# Crystals of space group R-3m that contain platinum: mean nearest-neighbour distance, density of states near the Fermi level and density

This table gives calculated values of mean nearest-neighbour distance, density of states near the Fermi level and density for 13 crystals of space group R-3m that contain platinum. The calculations were done with r2SCAN in VASP. The mean atomic mass in the table is not a result of the calculations. It follows directly from the chemical formula.

| crystal | mean nearest-neighbour distance (Å) | DOS within 0.2 eV of the Fermi level (states/eV per atom) | density (g/cm³) | mean atomic mass (u) |
|---|---|---|---|---|
| PtIr | 2.7475 | 1.258 | 21.74 | 193.65 |
| AuPt | 2.8275 | 0.529 | 19.92 | 196.03 |
| PdPt | 2.7664 | 1.772 | 16.57 | 150.75 |
| CuPt | 2.6500 | 0.388 | 15.74 | 129.31 |
| ZnPt | 2.6390 | 0.461 | 14.78 | 130.23 |
| AlPt | 2.6250 | 0.254 | 12.47 | 111.03 |
| Cu4Pt | 2.5322 | 0.321 | 11.91 | 89.85 |
| MgPt | 2.7102 | 0.412 | 11.36 | 109.69 |
| Cu6Pt | 2.5284 | 0.314 | 11.14 | 82.34 |
| Pt3Te4 | 2.6484 | 0.313 | 10.65 | 156.52 |
| Al2Cu5Pt | 2.4737 | 0.244 | 9.35 | 70.85 |
| Ni2PtSi4 | 2.3393 | 0.256 | 7.44 | 60.69 |
| Al3Pt | 2.6390 | 0.260 | 7.36 | 69.01 |

- The mean atomic mass and the density tend to rise together in this table, although not without exception.
- Compare Pt3Te4 with AlPt. Although Pt3Te4 has the higher mean atomic mass of the two (156.52 u and 111.03 u), its density of 10.65 g/cm³ is lower than the 12.47 g/cm³ of AlPt.
- The volume per atom explains this result. For Pt3Te4 it is 24.4 Å³, and for AlPt it is 14.8 Å³. As density is mean atomic mass divided by volume per atom, the roomier packing of Pt3Te4 makes it the less dense crystal, despite its heavier atoms.